## Computed minimum direct gaps for crystals that contain arsenic

Using LDA in Quantum ESPRESSO 7.5, we calculated the minimum direct gaps of 9 crystals that contain arsenic, and the results are collected in the table below. Each structure had first been relaxed with PBE+D3(BJ), a separate method from that used for the calculations themselves. The figure for mean atomic mass is no product of the calculations: the formula fixes it.

\begin{tabular}{lrr}
\hline
crystal & minimum direct gap (eV) & mean atomic mass (u) \\
\hline
MoAsF (R3m) & 1.269 & 63.29 \\
ScVAs2Br2 (Pm) & 0.608 & 67.59 \\
AsF5 (I4/m) & 3.603 & 28.32 \\
AlB7As8 (Imm2) & 0.403 & 43.88 \\
As2Se3 (C2/m) & 0.559 & 77.35 \\
AsPTe3 (C2/m) & 0.243 & 97.74 \\
Mg2AsI (R3m) & 0.634 & 62.61 \\
AlB5As6 (Amm2) & 0.662 & 44.21 \\
TaAsF8 (Cmmm) & 2.756 & 40.79 \\
\hline
\end{tabular}

The mean atomic mass and the minimum direct gap pull in opposite directions for most of these crystals, a higher mean atomic mass generally coming with a smaller minimum direct gap. The trend is not without exceptions. The mean atomic mass of MoAsF is higher than that of AlB7As8, 63.29 u compared with 43.88 u, but the minimum direct gap of MoAsF is larger: 1.269 eV against 0.403 eV. Of all the crystals here, AsF5 has the largest minimum direct gap, at 3.603 eV, and AsPTe3 the smallest minimum direct gap, at 0.243 eV.